Listed: volume per atom, lattice parameter c, formation energy and isotopically pure lattice thermal conductivity at 300 K of 7 crystals of space group P4/nmm, computed with PET-MAD-S 1.6 in UPET 0.3.1.

| crystal | volume per atom (Å³) | c (Å) | formation energy (eV/atom) | lattice thermal conductivity at 300 K, single isotopes (W/(m K)) |
|---|---|---|---|---|
| RbCaSb | 40.794 | 8.47 | -1.0043 | 1.89 |
| NaMgAs | 22.732 | 7.08 | -0.7979 | 2.33 |
| LaSF | 19.121 | 7.02 | -3.5024 | 4.78 |
| CsNaS | 29.905 | 7.88 | -1.3192 | 1.55 |
| RbCaAs | 34.979 | 7.93 | -1.0458 | 1.59 |
| CaHgF4 | 13.884 | 10.99 | -2.9527 | 2.34 |
| RbNaS | 27.582 | 7.58 | -1.3095 | 1.88 |

A higher isotopically pure lattice thermal conductivity at 300 K mostly goes with a smaller volume per atom here. Against this trend, the volume per atom of RbCaSb (40.794 Å³) is larger than that of CsNaS (29.905 Å³), even though the isotopically pure lattice thermal conductivity at 300 K of RbCaSb (1.89 W/(m K)) is higher than that of CsNaS (1.55 W/(m K)). Averaged over the 3 crystals that contain rubidium, the isotopically pure lattice thermal conductivity at 300 K is 1.79 W/(m K). Over the remaining crystals it is 2.75 W/(m K). Similar isotopically pure lattice thermal conductivity at 300 K does not imply similar volume per atom, as shown by RbCaSb (1.89 W/(m K), 40.794 Å³) and RbNaS (1.88 W/(m K), 27.582 Å³). At 4.78 W/(m K), the isotopically pure lattice thermal conductivity at 300 K of LaSF is the highest in the table. The lowest is that of CsNaS, at 1.55 W/(m K).